For 13 aluminium vacancies in crystals that contain arsenic, the outward shift of the neighbours and maximum shift of a host atom below were computed with PBEsol using GPAW 26.7.0.

```
crystal     crystal structure                                                                defect  mean outward shift of neighbours (Å)  max. shift of a host atom (Å)
Al6As5P                    Pm                            Al vacancy (site 2 of 6), cell of 23 atoms                                 -0.09                           0.24
Al4AsP3                    Cm                            Al vacancy (site 2 of 4), cell of 31 atoms                                 -0.11                           0.15
AlGa2As3                 P3m1  Al vacancy, +3% biaxial strain in the (0001) plane, cell of 23 atoms                                 -0.13                           0.31
AlAs              zinc blende                                          Al vacancy, cell of 53 atoms                                 -0.15                           0.15
Al6AsP5                  P3m1                            Al vacancy (site 3 of 6), cell of 47 atoms                                 -0.17                           0.20
Al5As3P2                   Cm                            Al vacancy (site 2 of 5), cell of 29 atoms                                 -0.20                           0.30
Al2GaAs3                 P3m1                            Al vacancy (site 2 of 2), cell of 23 atoms                                 -0.22                           0.32
AlGa5As6                 P3m1                                          Al vacancy, cell of 47 atoms                                 -0.24                           0.35
AlIn2As3                 P3m1                                          Al vacancy, cell of 23 atoms                                 -0.25                           0.64
Al3AsP2                  Imm2                   Al vacancy (next to 2 As and 2 P), cell of 29 atoms                                 -0.25                           0.44
Al3Ga4As7                 R3m                            Al vacancy (site 1 of 3), cell of 41 atoms                                 -0.25                           0.33
AlGa3SbAs3                 Pm                                          Al vacancy, cell of 31 atoms                                 -0.31                           0.71
AlGaSbAs                  R3m                                          Al vacancy, cell of 27 atoms                                 -0.40                           0.45
```

Crystals with a larger outward shift of the neighbours mostly have a smaller maximum shift of a host atom. The Al vacancy in Al6As5P goes against this: its outward shift of the neighbours is larger than that of the Al vacancy in AlAs (-0.09 Å against -0.15 Å), yet its maximum shift of a host atom is larger (0.24 Å against 0.15 Å).